Using GPAW at the PBEsol level, the formation energy and net spin moment per atom were obtained for 10 crystals that contain selenium. They are listed below. Unlike the other columns, the mean atomic mass comes directly from the formula.

```json
[
  {"crystal": "TiTa2VSe8 (C2/m)", "mean atomic mass (u)": 91.04, "formation energy (eV/atom)": -0.74, "net moment per atom (μB)": 0.175},
  {"crystal": "KFeSe2 (C2/c)", "mean atomic mass (u)": 63.22, "formation energy (eV/atom)": -0.70, "net moment per atom (μB)": 0.000},
  {"crystal": "Ti2FeTe3Se (Cm)", "mean atomic mass (u)": 87.62, "formation energy (eV/atom)": -0.64, "net moment per atom (μB)": 0.262},
  {"crystal": "VAuSeO (Pmm2)", "mean atomic mass (u)": 85.72, "formation energy (eV/atom)": -0.64, "net moment per atom (μB)": 0.170},
  {"crystal": "NaFeSe2 (P4_12_12)", "mean atomic mass (u)": 59.19, "formation energy (eV/atom)": -0.49, "net moment per atom (μB)": 0.000},
  {"crystal": "MnBiSe2I (C2/m)", "mean atomic mass (u)": 109.75, "formation energy (eV/atom)": -0.41, "net moment per atom (μB)": 1.000},
  {"crystal": "MnCdCu4Si2Se8 (Pm)", "mean atomic mass (u)": 69.34, "formation energy (eV/atom)": -0.32, "net moment per atom (μB)": 0.312},
  {"crystal": "MnPb2TeSe2 (P3m1)", "mean atomic mass (u)": 125.81, "formation energy (eV/atom)": -0.32, "net moment per atom (μB)": 0.834},
  {"crystal": "FeCu5Se6 (P3m1)", "mean atomic mass (u)": 70.62, "formation energy (eV/atom)": -0.08, "net moment per atom (μB)": 0.131},
  {"crystal": "MnAg2GeSe4 (I-42m)", "mean atomic mass (u)": 82.40, "formation energy (eV/atom)": -0.04, "net moment per atom (μB)": 0.624}
]
```

The mean net spin moment per atom is 0.693 μB over the 4 crystals that contain manganese and 0.123 μB over the remainder. There is a general tendency for the mean atomic mass to increase with the net spin moment per atom. Compare MnCdCu4Si2Se8 with VAuSeO: the net spin moment per atom is 0.312 μB and 0.170 μB respectively, so MnCdCu4Si2Se8 has the larger net spin moment per atom, yet its mean atomic mass is lower (69.34 u against 85.72 u).